Distance to the site's neighbours and change in volume per atom for silicon-doped crystals

We calculated the distance to the site's neighbours and change in volume per atom for 8 silicon-doped crystals with PBE+D3(BJ) in GPAW, and the results are listed below.

| crystal | crystal structure | defect | mean distance to neighbours (Å) | change in volume (%) |
|---|---|---|---|---|
| Ga3InS4 | P3m1 | Si-doped, cell of 32 atoms | 2.28 | −0.6 |
| Ga3InTeSe3 | P1 | Si-doped, cell of 32 atoms | 2.41 | −0.4 |
| As4P | Cm | Si-doped, cell of 30 atoms | 2.46 | −1.3 |
| SbAsF6 | Pm | Si-doped, cell of 32 atoms | 1.63 | 0.2 |
| IrTe2 | CdI2 type | Si-doped, cell of 27 atoms | 2.72 | 0.7 |
| AlAsSe2S2 | P-4 | Si-doped, cell of 24 atoms | 2.23 | −2.8 |
| Ga4Te3Se | P3m1 | Si-doped, cell of 32 atoms | 2.57 | −0.7 |
| GaSe | P-6m2 | Si-doped, +1% biaxial strain in the (0001) plane, cell of 32 atoms | 2.40 | −0.6 |

Of all the crystals in the table, Si-doped IrTe2 has the largest distance to the site's neighbours, 2.72 Å, and Si-doped SbAsF6 has the smallest, 1.63 Å. The distance to the site's neighbours does not follow the change in volume per atom in any clear way for these crystals. On average, the distance to the site's neighbours is 2.11 Å for the 3 crystals that contain arsenic and 2.48 Å for the remaining ones.